**Crystals that contain oxygen, calculated elastic constant C44, shear modulus and mean nearest-neighbour distance**

This memo covers 9 crystals that contain oxygen. Their elastic constant C44, shear modulus and mean nearest-neighbour distance were calculated with CP2K 2026.2 using rev-vdW-DF2, and the results are tabulated below.

| crystal | structure | C44 (GPa) | shear modulus (GPa) | mean nearest-neighbour distance (Å) |
|---|---|---|---|---|
| Rb2O | antifluorite | 4.11 | 10 | 2.940 |
| HfSiO4 | F-43m | 27.64 | 21 | 1.679 |
| ZrO2 | CdI2 type | 7.20 | 38 | 2.126 |
| CeO2 | fluorite | 44.60 | 65 | 2.366 |
| WO2 | P6_3/mmc | 14.73 | 69 | 2.039 |
| SrTaO3 | cubic perovskite | 61.38 | 88 | 2.182 |
| IrO2 | rutile | 112.19 | 106 | 1.963 |
| BaGeO3 | cubic perovskite | 139.89 | 108 | 2.164 |
| SrGeO3 | cubic perovskite | 140.96 | 118 | 2.094 |

- At the top of the range for shear modulus is SrGeO3, with 118 GPa. At the bottom is Rb2O, with 10 GPa.
- There is a general tendency for the elastic constant C44 to be higher where the shear modulus is higher.
- This does not hold for every pair. ZrO2 has the higher shear modulus (38 GPa against 21 GPa for HfSiO4), yet its elastic constant C44 is lower: 7.20 GPa against 27.64 GPa.